The table below lists the electron affinity, band gap and ionisation energy of 19 films that contain aluminium, as calculated with PBE+D3(BJ) in GPAW. The crystal structures used in these calculations had previously been relaxed with PBEsol.

| crystal | crystal structure | film | electron affinity (eV) | band gap (eV) | ionisation energy (eV) |
|---|---|---|---|---|---|
| Al2PN(11-20) | R3m | 3.5 Å | 3.2 | 2.684 | 5.890 |
| AlGa2N3(010) | Imm2 | 18.9 Å | 3.6 | 2.227 | 5.875 |
| AlIn2SbAs2(11-20) | P3m1 | 8.7 Å | 3.9 | 0.991 | 4.909 |
| Al2TeC(11-20) | R3m | 5.4 Å | 4.2 | 0.158 | 4.335 |
| GaAlAs2(11-20) | R3m | 10.0 Å | 4.4 | 0.745 | 5.119 |
| Al3GaP4(010) | Cm | 7.7 Å | 3.8 | 1.926 | 5.702 |
| AlGa2As2P(11-20) | P3m1 | 5.9 Å | 4.9 | 0.306 | 5.237 |
| Al2O3(0001) | R-3c | 8.7 Å | 1.8 | 4.865 | 6.617 |
| GaAlP2(11-20) | P3m1 | 5.8 Å | 4.5 | 1.159 | 5.640 |
| Al5AsP4(100) | I-4 | 4.4 Å | 5.0 | 0.177 | 5.154 |
| AlIn4Sb3As2(010) | Cm | 8.9 Å | 3.7 | 0.962 | 4.633 |
| AlSb(110) | zinc blende | 4.4 Å | 3.5 | 1.430 | 4.938 |
| AlGaInSb3(010) | Imm2 | 4.4 Å | 4.0 | 0.860 | 4.849 |
| AlGa4InAs2P4(010) | Cm | 17.8 Å | 4.4 | 0.823 | 5.177 |
| AlN(110) | rock salt | 5.7 Å | 3.8 | 0.808 | 4.599 |
| AlIn2P3(010) | Imm2 | 18.2 Å | 3.9 | 1.281 | 5.208 |
| AlGa2BAs4(11-20) | P3m1 | 7.7 Å | 4.0 | 1.137 | 5.118 |
| Al2InAsP2(100) | Imm2 | 4.0 Å | 3.7 | 1.981 | 5.664 |
| AlInAsP(11-20) | R3m | 12.2 Å | 4.0 | 1.053 | 5.015 |

Among the crystals in the table, Al2O3(0001) has the highest ionisation energy, at 6.617 eV, while Al2TeC(11-20) has the lowest, at 4.335 eV. A higher ionisation energy is usually accompanied by a larger band gap in this table.

An exception is AlGa2As2P(11-20) compared with AlSb(110). Its ionisation energy is higher: 5.237 eV versus 4.938 eV. Its band gap is smaller: 0.306 eV versus 1.430 eV. A further counterexample is provided by Al5AsP4(100) and AlIn4Sb3As2(010). Although the ionisation energy of Al5AsP4(100) is higher (5.154 eV against 4.633 eV), its band gap is smaller, at 0.177 eV as opposed to 0.962 eV for AlIn4Sb3As2(010). Those 4 crystals in the table that contain antimony average 4.832 eV in ionisation energy, while the others average 5.357 eV.